## Point defects in crystals that contain selenium, calculated change in volume per atom, substitution energy and distance to the site's neighbours

Below are change in volume per atom, substitution energy and distance to the site's neighbours of 15 point defects in crystals that contain selenium. All values were calculated with PET-MAD-S 1.6+D3(BJ) in UPET.

```
crystal	crystal structure	defect	change in volume (%)	substitution energy (eV)	mean distance to neighbours (Å)
Zr3Se4S2	R3	Sb-doped, cell of 36 atoms	0.35	3.07	2.8984
Bi4Se3	R-3m	N-doped, cell of 28 atoms	-2.43	2.33	2.2574
ZrHfSeS3	P3m1	As-doped, cell of 24 atoms	-0.91	2.17	2.6592
HfSe2	CdI2 type	P-doped, −3% biaxial strain in the (0001) plane, cell of 27 atoms	-0.76	1.84	2.4978
MoSeS	R3m	As-doped, −3% biaxial strain in the (0001) plane, cell of 36 atoms	0.54	1.44	2.5291
PtSnSe2S2	Pm	P-doped, cell of 24 atoms	-1.53	0.97	2.4391
Sn4SeS7	Cm	Te-doped, cell of 24 atoms	3.63	0.93	2.8488
MoTeSe	P-6m2	Bi-doped, cell of 24 atoms	0.27	0.90	2.8569
Mo4Te3Se2S3	Cm	Sb-doped, cell of 24 atoms	0.10	0.60	2.7680
CdSe	zinc blende	Te-doped, cell of 32 atoms	1.28	0.48	2.7814
Ga2TeSe	R3m	I-doped, −1% biaxial strain in the (0001) plane, cell of 28 atoms	0.53	0.40	2.7728
Sb2Se3	Pnma	I-doped, cell of 40 atoms	1.56	-0.09	3.1667
MoSe2	R3m	S-doped, cell of 36 atoms	-0.46	-0.46	2.4128
W3SeS5	Cm	Nb-doped, cell of 27 atoms	0.78	-1.15	2.4726
MgH2SeO5	C2/c	S-doped, cell of 36 atoms	-2.06	-3.51	1.4788
```

The change in volume per atom and the distance to the site's neighbours tend to rise together: a larger change in volume per atom mostly comes with a larger distance to the site's neighbours. The trend fails for Nb-doped W3SeS5 against Bi-doped MoTeSe. Change in volume per atom: 0.78 % and 0.27 %. Distance to the site's neighbours: 2.4726 Å and 2.8569 Å. So Nb-doped W3SeS5 has the larger change in volume per atom, yet its distance to the site's neighbours is smaller. Distance to the site's neighbours ranges from 1.4788 Å for S-doped MgH2SeO5 to 3.1667 Å for I-doped Sb2Se3. The defects are neutral. Their energies refer to atoms exchanged with the pure elements.